We calculated heat capacity at 300 K, density and Grüneisen parameter for 9 crystals of space group Pnma. The method was PET-OMAD-S and the program was UPET 0.3.1. The results are collected in the table below.

```
crystal  isobaric heat capacity at 300 K (J/(K·mol of atoms))  density (g/cm³)  Grüneisen parameter at 300 K
Ca2Si                                                    24.0             2.26                         1.415
SrH2                                                     14.3             3.48                         1.280
Sr2Si                                                    24.4             3.53                         1.111
Ba2Si                                                    24.8             4.63                         1.157
CoB                                                      17.8             7.71                         1.579
HfNiSi                                                   22.6            10.28                         1.690
ZrPtSi                                                   23.0            10.84                         1.966
HfPdSi                                                   23.1            10.98                         1.843
TaPtSi                                                   23.1            15.00                         2.363
```

Of all the crystals here, TaPtSi has the highest density, with 15.00 g/cm³. The lowest density is found for Ca2Si, with 2.26 g/cm³. The Grüneisen parameter and the density tend to move together. A crystal with a larger Grüneisen parameter usually has a higher density as well.

Not every pair fits. Compare Ca2Si (Grüneisen parameter 1.415, density 2.26 g/cm³) with Sr2Si (Grüneisen parameter 1.111, density 3.53 g/cm³). The Grüneisen parameter is larger for Ca2Si, and yet the density is lower. The density rises steadily along Ca2Si 2.26 g/cm³, Sr2Si 3.53 g/cm³, Ba2Si 4.63 g/cm³. Each step replaces one element by the next one down its group.